The table lists the bulk modulus, band gap and Young's modulus of 6 crystals that contain silicon. All values were calculated with LDA in GPAW.

```
crystal                bulk modulus (GPa)  band gap (eV)  Young's modulus (GPa)
SiGe3 (P-4m2)                       79.74            0.2                    134
TiSiO4 (F-43m)                     122.13            4.2                     72
SiSn3C4 (P-43m)                    163.94            1.7                    264
HfNiSi (half-Heusler)              178.15            0.8                    250
MoSi2 (P6_222)                     227.29            0.0                    392
RuSi (P2_13)                       236.78            0.2                    289
```

A trend links the two properties. When the band gap is larger, the Young's modulus is usually lower. SiSn3C4 and SiGe3 go against this trend. The band gap of SiSn3C4 is larger (1.7 eV against 0.2 eV). Yet its Young's modulus is higher: 264 GPa against 134 GPa.